This table gives calculated values of the maximum atomic spin moment, volume per atom and formation energy for 14 crystals of space group P-1, with every calculation done in VASP 6.6.1 at the PBE+U level.

| crystal | max. spin moment of an atom (μB) | volume per atom (Å³) | formation energy (eV/atom) |
|---|---|---|---|
| Mg7FeGe4O16 | 3.74 | 11.35 | -2.623 |
| Rb2LaV2O7 | 1.00 | 14.36 | -2.690 |
| Na4NiTeO6 | 1.77 | 11.95 | -1.808 |
| Mn2SbO4 | 4.60 | 15.49 | -1.806 |
| MnFeB2O6 | 4.34 | 9.39 | -2.332 |
| Cr3Te2O10 | 2.88 | 11.80 | -1.764 |
| Na2Li3Fe5O10 | 4.28 | 10.12 | -1.881 |
| Mn3Tl2Te6O18 | 4.61 | 16.54 | -1.541 |
| La5NiRe3O16 | 1.77 | 13.14 | -2.953 |
| Ba2Ni7F18 | 1.84 | 12.74 | -2.770 |
| V2FeCoO6 | 3.72 | 11.74 | -2.017 |
| MgTiCrO5 | 2.06 | 12.82 | -2.818 |
| Fe4SiO8 | 4.30 | 11.32 | -1.950 |
| V6Fe2NiO18 | 3.72 | 11.82 | -2.144 |

The volume per atom does not follow the maximum atomic spin moment in any obvious pattern across this set of crystals. Of all the crystals in the table, Mn3Tl2Te6O18 has the largest volume per atom at 16.54 Å³, while MnFeB2O6 has the smallest volume per atom at 9.39 Å³.